**Band gaps of crystals of four elements**

We calculated the band gaps of 11 crystals of four elements. The method was LDA. The calculations ran in GPAW. The structures used here come from an earlier relaxation with PBE. The mean atomic mass is not a result of the calculations. It follows from the formula.

\begin{tabular}{lrrr}
\hline
crystal & structure & mean atomic mass (u) & band gap (eV) \\
\hline
NbCo2ReP2 & Pmn2\_1 & 76.49 & 0.000 \\
AlPb2BiO6 & Fm-3m & 74.64 & 0.000 \\
TiPbSO2 & Amm2 & 63.83 & 1.180 \\
Mg3ZnSe3S & R3m & 50.91 & 1.937 \\
LaLuAl2O6 & P-3m1 & 46.38 & 3.116 \\
MgCd2MoO6 & I4/m & 44.11 & 1.719 \\
Li2TaSbO6 & R-3 & 41.26 & 2.613 \\
Ca6AsPCl6 & P4/mmm & 39.93 & 1.666 \\
CaYGaO4 & I4mm & 37.53 & 3.675 \\
Mg2GeSnO6 & R3 & 33.59 & 2.263 \\
CaLiInF6 & P-31c & 30.65 & 5.237 \\
\hline
\end{tabular}

As a rule, a larger band gap goes with a lower mean atomic mass in this table. An exception is LaLuAl2O6. Its band gap of 3.116 eV is larger than the 1.666 eV of Ca6AsPCl6. Its mean atomic mass of 46.38 u is higher than the 39.93 u of Ca6AsPCl6. The mean band gap is 3.526 eV for the 3 crystals that contain calcium. It is 1.603 eV for the others.

Band gaps calculated with LDA are usually smaller than measured ones.